Films with (11-20) faces and their calculated surface energy and mean nearest-neighbour distance

The surface energy and mean nearest-neighbour distance of 9 films with (11-20) faces are listed in the table below. All values were calculated at the SevenNet-l3i5 level with SevenNet 0.13.0.

```
crystal             crystal structure    film  surface energy (J/m²)  mean nearest-neighbour distance (Å)
Co3Ru4(11-20)                    R-3m   5.2 Å                  3.191                                 2.30
MnAlNi(11-20)                P6_3/mmc   4.1 Å                  1.824                                 2.41
MgZn2Se3(11-20)                  P3m1   6.1 Å                  0.420                                 2.45
IrRu(11-20)                      R-3m   4.0 Å                  3.001                                 2.46
GaInSb2(11-20)                    R3m   4.5 Å                  0.295                                 2.70
Ti2Co2NiSi4(11-20)               P3m1   5.6 Å                  1.661                                 2.31
GaAlAs2(11-20)                   P3m1   4.0 Å                  0.488                                 2.42
Zn2Cd2Te3Se(11-20)                R3m  11.1 Å                  0.203                                 2.65
CdSe(11-20)                  wurtzite   4.3 Å                  0.199                                 2.60
```

Crystals with a larger mean nearest-neighbour distance tend to have a lower surface energy. Contrary to this tendency, IrRu(11-20) has a larger mean nearest-neighbour distance than Ti2Co2NiSi4(11-20) (2.46 Å against 2.31 Å), while its surface energy is higher (3.001 J/m² against 1.661 J/m²). Although Co3Ru4(11-20) and Ti2Co2NiSi4(11-20) have nearly equal values of the mean nearest-neighbour distance, 2.30 Å and 2.31 Å, the surface energy is 3.191 J/m² for Co3Ru4(11-20) and 1.661 J/m² for Ti2Co2NiSi4(11-20). The mean nearest-neighbour distance ranges from 2.30 Å for Co3Ru4(11-20) to 2.70 Å for GaInSb2(11-20).